# Table of elastic constant C12 and Young's modulus: crystals that contain iron

For this sheet I ran SevenNet-0 calculations in SevenNet on 10 crystals that contain iron. The table gives the resulting elastic constant C12 and Young's modulus.

```
crystal	structure	C12 (GPa)	Young's modulus (GPa)
Fe3PdN	Pm-3m	167.3	195.6
Mn2FePt9	P4/mmm	199.3	128.7
LiTl2FeF6	P-3m1	23.9	14.8
NaFe4BiO8	R3m	86.7	73.5
Na2CdFeAs2	P-4m2	12.8	27.0
GaFe3	Cu3Au type	161.9	159.5
In2FeO4	spinel	108.7	108.5
BaFe2AsP	I4mm	33.2	81.9
Fe2Co3Pd3	R-3m	169.1	93.1
ZnCrFeHg	P4mm	121.5	87.0
```

Crystals with a higher elastic constant C12 mostly have a higher Young's modulus as well. One counterexample is Mn2FePt9 compared with Fe3PdN. Its elastic constant C12 is higher (199.3 GPa versus 167.3 GPa), while its Young's modulus is lower (128.7 GPa versus 195.6 GPa).

The elastic constant C12 is nearly the same for Fe3PdN and Fe2Co3Pd3 (167.3 GPa and 169.1 GPa), yet their Young's moduli differ clearly: 195.6 GPa and 93.1 GPa. The elastic constant C12 ranges from 12.8 GPa for Na2CdFeAs2 up to 199.3 GPa for Mn2FePt9.